### Distance to the site's neighbours and change in volume per atom in a set of point defects in crystals that contain copper

We list 11 point defects in crystals that contain copper in the table below. Each row shows the distance to the site's neighbours and change in volume per atom of one crystal. These values were computed with PET-MAD-S 1.6 in UPET 0.3.1.

| crystal | crystal structure | defect | mean distance to neighbours (Å) | change in volume (%) |
|---|---|---|---|---|
| YCu | CsCl type | Cd-doped, cell of 32 atoms | 3.1066 | 1.4 |
| MgCuSi | P-62m | Sn-doped, cell of 27 atoms | 2.7514 | 2.7 |
| Al6Ni2CuPt | P3m1 | Cd-doped, cell of 30 atoms | 2.5820 | 1.7 |
| Cu2HgGeS4 | I-42m | 25% Cd | 2.5306 | 5.3 |
| AlCuGe2P4 | I-4 | Sn-doped, cell of 32 atoms | 2.5187 | 1.6 |
| AlCuSe2 | I-42d | Zn-doped, cell of 40 atoms | 2.4649 | 0.5 |
| CuSe2 | Pa-3 | 6.25% S | 2.4303 | -1.0 |
| Na2TiCuS4 | P-6m2 | Ta-doped, cell of 32 atoms | 2.3377 | 0.5 |
| CuInS2 | I-42d | 10% Ga | 2.3150 | -1.3 |
| Cu2S | P4_32_12 | 12.5% P | 2.2616 | 0.0 |
| ZnCuO2 | P-4m2 | 12.5% Ga, +1% biaxial strain in the (001) plane | 1.8657 | 0.3 |

In most cases, the crystal with the larger distance to the site's neighbours also has the larger change in volume per atom. Compare Cd-doped YCu with Cu2HgGeS4 with 25% Cd. The distance to the site's neighbours is larger for Cd-doped YCu (3.1066 Å against 2.5306 Å). The change in volume per atom is smaller for Cd-doped YCu (1.4 % against 5.3 %). This runs against the tendency. Another counterexample involves CuSe2 with 6.25% S and ZnCuO2 with 12.5% Ga. Of the two, CuSe2 with 6.25% S has the larger distance to the site's neighbours: 2.4303 Å, while ZnCuO2 with 12.5% Ga has 1.8657 Å. Still, CuSe2 with 6.25% S has a change in volume per atom of -1.0 %, which is smaller than the 0.3 % of ZnCuO2 with 12.5% Ga. No crystal in the table has a change in volume per atom above that of Cu2HgGeS4 with 25% Cd, which is 5.3 %. None has a change in volume per atom below that of CuInS2 with 10% Ga, which is -1.3 %. The distance to the site's neighbours is almost equal for Cu2HgGeS4 with 25% Cd (2.5306 Å) and Sn-doped AlCuGe2P4 (2.5187 Å). The change in volume per atom is not. It is 5.3 % for Cu2HgGeS4 with 25% Cd and 1.6 % for Sn-doped AlCuGe2P4.